Calculated mean nearest-neighbour distance, elastic constant C33 and maximum zone-centre phonon frequency without LO shift of crystals that contain lanthanum

Here we compare 21 crystals that contain lanthanum by their mean nearest-neighbour distance, elastic constant C33 and maximum zone-centre phonon frequency without LO shift. The values are not measured but calculated, with PBE in VASP.

| crystal | structure | mean nearest-neighbour distance (Å) | C33 (GPa) | max. phonon at Γ, no LO shift (cm⁻¹) |
|---|---|---|---|---|
| LaH2Cl | P6/mmm | 2.50 | 170 | 1097.23 |
| LaNO4 | I4_1/amd | 1.57 | 329 | 840.11 |
| LaTaGe2O8 | I-4m2 | 1.88 | 387 | 835.23 |
| KLaZr2O6 | P4/mmm | 2.24 | 321 | 732.68 |
| LaYAlGaO6 | R3 | 2.01 | 251 | 690.06 |
| LaLuSO2 | P3m1 | 2.24 | 32 | 673.07 |
| LaAl2BiO6 | P4/mmm | 2.06 | 320 | 669.15 |
| LaGa2BiO6 | R3 | 2.07 | 185 | 645.76 |
| LaY2ScO6 | R3 | 2.19 | 166 | 569.08 |
| LaIn2N3 | P-3m1 | 2.44 | 245 | 506.92 |
| LaYO3 | P3m1 | 2.33 | 141 | 478.69 |
| La2O3 | P-3m1 | 2.44 | 129 | 426.65 |
| La2ZnP2Te | P-6m2 | 2.64 | 83 | 417.38 |
| CsLaNF | R3m | 2.68 | 75 | 400.12 |
| LaAl3Ni | I4mm | 2.57 | 132 | 306.25 |
| LaAl2Pb2 | P-3m1 | 2.98 | 64 | 237.06 |
| LaSb2As3 | P-6m2 | 2.96 | 108 | 168.77 |
| LaPd2Sn | P4/mmm | 3.05 | 98 | 135.35 |
| LaPt2Sn | P4/mmm | 3.06 | 136 | 134.84 |
| La4BiSb | I4mm | 3.35 | 101 | 124.45 |
| NaLaBiI | P4/mmm | 3.29 | 58 | 113.37 |

On the whole, the elastic constant C33 is lower where the mean nearest-neighbour distance is larger, though the tendency is not without exceptions. An exception is LaPt2Sn: its mean nearest-neighbour distance is larger than that of LaLuSO2 (3.06 Å against 2.24 Å), yet its elastic constant C33 is higher (136 GPa against 32 GPa). No crystal in the table exceeds LaTaGe2O8 in elastic constant C33, which reaches 387 GPa there, and none falls below LaLuSO2, at 32 GPa. Among the crystals listed, 10 contain oxygen. Their elastic constant C33 averages 226 GPa, compared with 115 GPa for the others.